Calculated densities of states near the Fermi level of crystals that contain barium

Calculations with revPBE in GPAW 26.7.0 provided the densities of states near the Fermi level of the 7 crystals that contain barium in the table. The calculations used crystal structures that had been relaxed with r2SCAN. The column of mean atomic masses follows from the formulas and requires no calculation of the crystals.

| crystal | mean atomic mass (u) | DOS within 0.2 eV of the Fermi level (states/eV per atom) |
|---|---|---|
| Ba2TaPO6 (P4/mmm) | 58.3 | 0.048 |
| Ba2TaAsO6 (P4/mmm) | 62.7 | 0.051 |
| Ba2TaBiO6 (P4/mmm) | 76.1 | 0.097 |
| BaPd2P2 (P4/mmm) | 82.4 | 0.275 |
| BaPd2As2 (P4/mmm) | 100.0 | 0.386 |
| BaPd2Bi2 (P4/mmm) | 153.6 | 0.486 |
| BaPt5 (P6/mmm) | 185.5 | 0.639 |

Sorted by density of states near the Fermi level, the crystals appear in exactly the same order as when sorted by mean atomic mass. For the 3 crystals that contain oxygen, the mean density of states near the Fermi level is 0.065 states/eV per atom. For the remaining crystals it is 0.447 states/eV per atom.